Quantum ESPRESSO 7.5 calculations with r2SCAN gave the effective electron mass and minimum direct gap of the 9 crystals that contain bromine set out in the table. The crystal structures had been relaxed beforehand with PBE.

\begin{tabular}{lrr}
\hline
crystal & electron mass (mₑ) & minimum direct gap (eV) \\
\hline
Rb3BrCl2 (P-3m1) & 0.364 & 5.2 \\
Cs3Rb2KBr3Cl3 (Cmm2) & 0.351 & 4.9 \\
Rb3BrCl2 (P-6m2) & 0.424 & 4.7 \\
RbBr (rock salt) & 0.386 & 4.7 \\
KSrBr3 (P4/mbm) & 0.392 & 4.5 \\
KBrO3 (R3m) & 0.834 & 4.2 \\
K2IBr (P4/mmm) & 0.336 & 4.0 \\
Na3BrO (Pm-3m) & 0.324 & 2.4 \\
AuBr (I4\_1/amd) & 0.833 & 2.2 \\
\hline
\end{tabular}

Of the crystals listed, KBrO3 has the largest effective electron mass, at 0.834 mₑ, whilst Na3BrO has the smallest, at 0.324 mₑ. As far as this table goes, knowing the effective electron mass of a crystal tells one little about its minimum direct gap. Although the effective electron mass of KBrO3 (0.834 mₑ) is close to that of AuBr (0.833 mₑ), the minimum direct gap is quite different, 4.2 eV for KBrO3 and 2.2 eV for AuBr.